### Defect formation energy, outward shift of the neighbours and maximum shift of a host atom for a set of gallium vacancies in crystals that contain gallium

The table below lists the defect formation energy, outward shift of the neighbours and maximum shift of a host atom of 8 gallium vacancies in crystals that contain gallium, all calculated with r2SCAN in the unnamed plane-wave code.

| crystal | crystal structure | defect | defect formation energy (eV) | mean outward shift of neighbours (Å) | max. shift of a host atom (Å) |
|---|---|---|---|---|---|
| Ga3InSb3As | Amm2 | Ga vacancy (next to 2 As and 2 Sb), cell of 31 atoms | 2.26 | -0.126 | 0.26 |
| AlGa | Pm | Ga vacancy (next to 5 Al and 7 Ga), cell of 31 atoms | -0.02 | -0.080 | 0.16 |
| Ti5Ga4 | P6_3/mcm | Ga vacancy (8-fold site), cell of 35 atoms | 0.99 | -0.076 | 0.09 |
| Ga3Pt2 | P-3m1 | Ga vacancy (11-fold site), cell of 29 atoms | 0.21 | -0.075 | 0.25 |
| GaInAsP | Pmm2 | Ga vacancy (site 2 of 3), cell of 23 atoms | 4.29 | -0.062 | 0.13 |
| Ga3AsP2 | P3m1 | Ga vacancy (next to 4 P), cell of 23 atoms | 4.48 | -0.026 | 0.13 |
| Ga4CdO7 | C2/c | Ga vacancy (site 2 of 2), cell of 23 atoms | 10.05 | 0.180 | 0.55 |
| Ga6PN5 | Cm | Ga vacancy (site 2 of 6), cell of 23 atoms | 6.17 | 0.239 | 0.26 |

The defect formation energy is highest for the Ga vacancy in Ga4CdO7, at 10.05 eV, and lowest for the Ga vacancy in AlGa, at -0.02 eV. On the whole, crystals with a higher defect formation energy also have a larger outward shift of the neighbours, although the pattern is not perfect. The Ga vacancy in Ga3InSb3As and the Ga vacancy in Ga3Pt2 are a case where the tendency fails, since the Ga vacancy in Ga3InSb3As has the higher defect formation energy (2.26 eV compared with 0.21 eV) but an outward shift of the neighbours that is smaller (-0.126 Å compared with -0.075 Å).

The defect energies are for neutral defects, with atoms exchanged with the pure elements.